### Computed elastic constant C11 and Poisson's ratio of crystals that contain palladium

We calculated the elastic constant C11 and Poisson's ratio of 9 crystals that contain palladium with MEAM in LAMMPS 22 Jul 2025. The table gives the values.

| crystal | C11 (GPa) | Poisson's ratio |
|---|---|---|
| FePd (P3m1) | 277 | 0.3760 |
| NiPd5 (P-3m1) | 285 | 0.3722 |
| FePd (R-3m) | 293 | 0.3716 |
| NiPd (WC type) | 294 | 0.3398 |
| NiPd (P-3m1) | 302 | 0.3437 |
| Pd8Mo (I4/mmm) | 303 | 0.3777 |
| Ni2Pd (CdI2 type) | 309 | 0.3293 |
| Ni2Pd (I4/mmm) | 310 | 0.3257 |
| Co3Pd2 (I4/mmm) | 422 | 0.2724 |

The highest Poisson's ratio in the table was found for Pd8Mo (0.3777), the lowest Poisson's ratio for Co3Pd2 (0.2724). Crystals with a higher Poisson's ratio mostly had a lower elastic constant C11. The tendency did not hold for Pd8Mo and FePd (R-3m). Although the Poisson's ratio of Pd8Mo was higher (0.3777, compared with 0.3716), its elastic constant C11 came out higher (303 GPa, compared with 293 GPa).